The table lists volume per atom, band gap and density for 8 crystals that contain cadmium, calculated with MS2 in VASP.

<table>
<tr><th>crystal</th><th>structure</th><th>volume per atom (Å³)</th><th>band gap (eV)</th><th>density (g/cm³)</th></tr>
<tr><td>CdS</td><td>zinc blende</td><td>25.4</td><td>1.437</td><td>4.7</td></tr>
<tr><td>CdHgS2</td><td>P-4m2</td><td>25.7</td><td>0.518</td><td>6.1</td></tr>
<tr><td>Cd3Hg2Se5</td><td>I-4m2</td><td>28.9</td><td>0.148</td><td>6.5</td></tr>
<tr><td>HgCdSe2</td><td>P3m1</td><td>29.0</td><td>0.000</td><td>6.7</td></tr>
<tr><td>ZrCdCu2</td><td>Heusler</td><td>15.7</td><td>0.000</td><td>8.7</td></tr>
<tr><td>CdPbSe2</td><td>P4/mmm</td><td>25.9</td><td>0.000</td><td>7.7</td></tr>
<tr><td>Mg2TlCd</td><td>F-43m</td><td>22.9</td><td>0.000</td><td>6.6</td></tr>
<tr><td>CdO</td><td>rock salt</td><td>13.1</td><td>0.000</td><td>8.1</td></tr>
</table>

The density ranges from 4.7 g/cm³ for CdS to 8.7 g/cm³ for ZrCdCu2. In most cases a higher density comes with a smaller band gap.